The table below lists the lattice parameter c and formation energy of 7 crystals of space group I4/m that contain oxygen, all calculated with optB88-vdW in SIESTA.

```
crystal    c (Å)  formation energy (eV/atom)
Sr2TiSnO6  8.147                     -3.0532
Sr2HfSnO6  8.340                     -3.1611
Sr2ZrSnO6  8.374                     -3.1301
Sr2NbSnO6  8.486                     -2.8612
Ba2HfPbO6  8.617                     -2.8739
Ba2ZrPbO6  8.647                     -2.8494
Ba2NbBiO6  8.767                     -2.8533
```

Ba2NbBiO6 tops the list for lattice parameter c with 8.767 Å, while Sr2TiSnO6 comes last with 8.147 Å. As a rule, lattice parameter c and formation energy rise together in this table. Sr2HfSnO6 and Sr2TiSnO6 go against this tendency. Sr2HfSnO6 has the larger lattice parameter c (8.340 Å against 8.147 Å), yet its formation energy is lower than that of Sr2TiSnO6: -3.1611 eV/atom compared with -3.0532 eV/atom. For lattice parameter c, the 4 crystals that contain tin average 8.337 Å, against 8.677 Å for the others.